Density of states near the Fermi level and net spin moment per atom of crystals that contain iron

All values in the table are calculated results: the density of states near the Fermi level and net spin moment per atom of 12 crystals that contain iron, obtained with LDA in VASP. Before these calculations, the crystal structures had been relaxed with r2SCAN.

```
crystal          structure  DOS within 0.2 eV of the Fermi level (states/eV per atom)  net moment per atom (μB)
GaFe             CsCl type                                                      1.294                     0.348
Ti2FeCoSb2             R3m                                                      1.084                     0.150
TaFeO4                Cmmm                                                      0.484                     0.795
Fe2NiSe4              C2/m                                                      1.030                     0.502
Fe7Ni2               P-31m                                                      1.248                     2.081
FeHO2               Pmn2_1                                                      0.977                     0.650
ThFe2          cubic Laves                                                      1.405                     1.024
MnFeNi3Pd3            Pmmm                                                      0.756                     1.185
SrYFe2O5            P4/mmm                                                      0.493                     0.728
V2Zn5Fe              P-4m2                                                      0.792                     0.000
Ba2Fe2Se2Cl2O       I4/mmm                                                      0.556                     0.891
FeCo3Ge               Cmcm                                                      1.134                     1.290
```

The largest net spin moment per atom we found belongs to Fe7Ni2, at 2.081 μB. The smallest belongs to V2Zn5Fe, at 0.000 μB. Knowing the density of states near the Fermi level of a crystal in this table does not tell us much about its net spin moment per atom. On average, the net spin moment per atom is 1.256 μB for the 3 crystals that contain nickel and 0.653 μB for the rest.